Calculated elastic constant C13 and maximum zone-centre phonon frequency without LO shift for 8 crystals of space group P-6m2 that contain sulfur follow. Method: r2SCAN+rVV10, program: unnamed code.

```
crystal   C13 (GPa)  max. phonon at Γ, no LO shift (cm⁻¹)
ZrWTe2S2         14                                   408
WMoSe2S2         11                                   429
WMoS4            10                                   472
Cu2SeS           93                                   231
W3MoS8           10                                   473
CrMoS4           11                                   503
ZrMoS4            9                                   431
Ni2SeS          106                                   248
```

Elastic constant C13 is highest for Ni2SeS, at 106 GPa, and lowest for ZrMoS4, at 9 GPa. The table shows maximum zone-centre phonon frequency without LO shift falling as elastic constant C13 rises. Crystals with a higher elastic constant C13 mostly have a lower maximum zone-centre phonon frequency without LO shift.

CrMoS4 and ZrMoS4 go against this tendency. CrMoS4 has the higher elastic constant C13 (11 GPa against 9 GPa), yet its maximum zone-centre phonon frequency without LO shift is higher: 503 cm⁻¹ against 431 cm⁻¹. The 5 crystals that contain molybdenum have a mean elastic constant C13 of 10 GPa. The others average 71 GPa.